We calculated the defect formation energy, density of states near the Fermi level and maximum shift of a host atom of 8 point defects in crystals that contain silver with r2SCAN as implemented in VASP, and the values are collected in the table.

```
crystal,crystal structure,defect,defect formation energy (eV),DOS within 0.4 eV of the Fermi level (states/eV per atom),max. shift of a host atom (Å)
Li3Ag,Fm-3m,"Ag-on-Li antisite (next to 8 Li), cell of 32 atoms",0.298,0.343,0.053
Ag3As,P6_3/mmc,"Ag interstitial, cell of 25 atoms",1.288,0.242,0.729
NaAg2,cubic Laves,"H interstitial, cell of 25 atoms",0.460,0.261,0.088
Ag12Sn3Sb,Pmm2,"Ag vacancy (site 5 of 8), cell of 31 atoms",0.329,0.275,0.081
AlAg,Pm,"Al-on-Ag antisite (site 3 of 4), cell of 32 atoms",0.194,0.300,0.091
Li2InAg,F-43m,"Li-on-In antisite, cell of 32 atoms",0.872,0.303,0.083
MgCdAg2,Heusler,"Cd-on-Ag antisite, cell of 32 atoms",0.176,0.257,0.066
InAg9AuSn,P4mm,"Au-on-Ag antisite (next to 8 Ag, 2 Au and 2 Sn), cell of 24 atoms",-0.147,0.280,0.037
```

On the whole, the maximum shift of a host atom and the defect formation energy rose together: crystals whose maximum shift of a host atom was larger mostly also had a higher defect formation energy. For the Al-on-Ag antisite in AlAg and the Ag vacancy in Ag12Sn3Sb, the relation was reversed: the Al-on-Ag antisite in AlAg had the larger maximum shift of a host atom (0.091 Å, compared with 0.081 Å), yet its defect formation energy (0.194 eV) was lower than that of the Ag vacancy in Ag12Sn3Sb (0.329 eV). The maximum shift of a host atom was largest for the Ag interstitial in Ag3As (0.729 Å) and smallest for the Au-on-Ag antisite in InAg9AuSn (0.037 Å).

The defects were treated as neutral. Their energies were taken relative to the pure elements as the reservoir for added or removed atoms.